10 crystals that contain cadmium are listed below with their Poisson's ratio and transverse speed of sound. All values were calculated with Stillinger-Weber in LAMMPS 22 Jul 2025.

| crystal | Poisson's ratio | transverse speed of sound (km/s) |
|---|---|---|
| ZnCd7Se8 (P3m1) | 0.2656 | 2.317 |
| CdHgS2 (Pmn2_1) | 0.2853 | 2.274 |
| Cd6Te5S (P-4m2) | 0.2912 | 1.953 |
| Cd3HgTe3S (Ima2) | 0.3022 | 1.839 |
| Zn3CdSeS3 (R3m) | 0.3043 | 2.839 |
| Zn3CdTe2Se2 (Pm) | 0.3089 | 2.254 |
| CdHg2Se3 (Imm2) | 0.3119 | 1.740 |
| Zn3CdTe4 (P-43m) | 0.3219 | 1.944 |
| Zn2CdHgTe4 (P-42m) | 0.3291 | 1.692 |
| CdHg4Te5 (Imm2) | 0.3376 | 1.421 |

- Of all entries, CdHg4Te5 shows the highest Poisson's ratio (0.3376) and ZnCd7Se8 the lowest Poisson's ratio (0.2656).
- In most cases, the transverse speed of sound is lower where the Poisson's ratio is higher.
- Compare Zn3CdSeS3 and CdHgS2: Poisson's ratio 0.3043 against 0.2853, transverse speed of sound 2.839 km/s against 2.274 km/s. Despite the higher Poisson's ratio, Zn3CdSeS3 has the higher transverse speed of sound.
- Zn3CdTe2Se2 compared with Cd3HgTe3S is an exception too. Although the Poisson's ratio of Zn3CdTe2Se2 is higher (0.3089 against 0.3022), its transverse speed of sound is higher: 2.254 km/s against 1.839 km/s.
- The mean Poisson's ratio is 0.3152 among the 6 crystals that contain tellurium and 0.2918 among the others.